For 11 crystals that contain nitrogen, we report the volume per atom and formation energy as obtained from calculations with MACE-MPA-0, run in MACE 0.3.16.

<table>
<tr><th>crystal</th><th>structure</th><th>volume per atom (Å³)</th><th>formation energy (eV/atom)</th></tr>
<tr><td>TaSbN2O</td><td>Fmmm</td><td>13.2</td><td>−0.81</td></tr>
<tr><td>NaH2N</td><td>I-4</td><td>12.8</td><td>−0.46</td></tr>
<tr><td>ScIn3N4</td><td>P3m1</td><td>15.7</td><td>−0.39</td></tr>
<tr><td>CrN</td><td>P6_3/mmc</td><td>8.1</td><td>−0.47</td></tr>
<tr><td>Mg3N</td><td>P6_322</td><td>15.6</td><td>−0.28</td></tr>
<tr><td>InSn2N</td><td>P6_3/mmc</td><td>21.8</td><td>0.31</td></tr>
<tr><td>Zr3NbN4</td><td>I4/mmm</td><td>11.9</td><td>−1.55</td></tr>
<tr><td>Al2Ga4Sb2PN3</td><td>Pm</td><td>19.3</td><td>−0.27</td></tr>
<tr><td>CaTiN2</td><td>I-42d</td><td>14.8</td><td>−1.39</td></tr>
<tr><td>AlB5N6</td><td>R3</td><td>6.6</td><td>−1.09</td></tr>
<tr><td>Ta2VCN2</td><td>Amm2</td><td>11.1</td><td>−0.70</td></tr>
</table>

A larger volume per atom mostly goes together with a higher formation energy in this set, with some exceptions. One departure from this trend is CaTiN2: its volume per atom of 14.8 Å³ is larger than that of CrN (8.1 Å³), yet its formation energy, −1.39 eV/atom, is lower than the −0.47 eV/atom of CrN. Among the crystals listed, the highest formation energy belongs to InSn2N (0.31 eV/atom) and the lowest formation energy to Zr3NbN4 (−1.55 eV/atom).